Summary of density, elastic constant C11 and minimum optical phonon frequency for crystals that contain ruthenium

For 6 crystals that contain ruthenium we calculated the density, elastic constant C11 and minimum optical phonon frequency with WC in SIESTA 5.4.2. The values are set out in the following table.

| crystal | density (g/cm³) | C11 (GPa) | min. optical phonon at Γ (cm⁻¹) |
|---|---|---|---|
| ZrRuTe (half-Heusler) | 8.53 | 246.5 | 189 |
| Cu2Ru (antifluorite) | 8.39 | 135.3 | 183 |
| Ni3Ru (Cu3Au type) | 10.28 | 337.1 | 175 |
| RuO2 (rutile) | 7.09 | 313.2 | 173 |
| Al2NiRu (P4/mmm) | 7.02 | 307.8 | 170 |
| HfRuTe (half-Heusler) | 11.01 | 241.6 | 160 |

At the top of the range for elastic constant C11 is Ni3Ru, with 337.1 GPa. At the bottom is Cu2Ru, with 135.3 GPa. Comparing elastic constant C11 with density across the table shows no obvious pattern.